Each row of the table is one of 9 films with (11-20) faces that contain oxygen. The columns give the mean nearest-neighbour distance, surface energy and band gap. All entries were obtained with r2SCAN+D3(BJ) in the unnamed plane-wave code.

\begin{tabular}{lrrrrr}
\hline
crystal & crystal structure & film & mean nearest-neighbour distance (Å) & surface energy (J/m²) & band gap (eV) \\
\hline
KClO3(11-20) & R3m & 14.3 Å & 1.7543 & 0.266 & 5.6 \\
RbSrCO3F(11-20) & P-6m2 & 13.2 Å & 1.8371 & 0.604 & 4.3 \\
ScGaCu2O4(11-20) & P-3m1 & 6.2 Å & 1.8548 & 1.249 & 1.4 \\
LiSbO3(11-20) & R-3 & 5.2 Å & 1.9311 & 1.284 & 2.6 \\
CuScO2(11-20) & P6\_3/mmc & 8.1 Å & 1.8717 & 1.443 & 2.5 \\
Y2ScAlO6(11-20) & P-6m2 & 5.3 Å & 1.9599 & 1.493 & 3.5 \\
LiTaO3(11-20) & R3c & 10.3 Å & 1.8863 & 1.652 & 4.0 \\
MgTiO3(11-20) & R3c & 10.1 Å & 1.8737 & 1.814 & 3.3 \\
Ti6NO2(11-20) & P-31m & 5.1 Å & 1.9994 & 3.151 & 0.0 \\
\hline
\end{tabular}

Ti6NO2(11-20) has the highest surface energy of the table, 3.151 J/m². KClO3(11-20) has the lowest, 0.266 J/m². Where the surface energy is higher, the mean nearest-neighbour distance is mostly larger too. An exception appears with MgTiO3(11-20) and LiSbO3(11-20). With 1.814 J/m², MgTiO3(11-20) has the higher surface energy, while LiSbO3(11-20) has 1.284 J/m². The mean nearest-neighbour distance of MgTiO3(11-20), 1.8737 Å, is smaller than the 1.9311 Å of LiSbO3(11-20).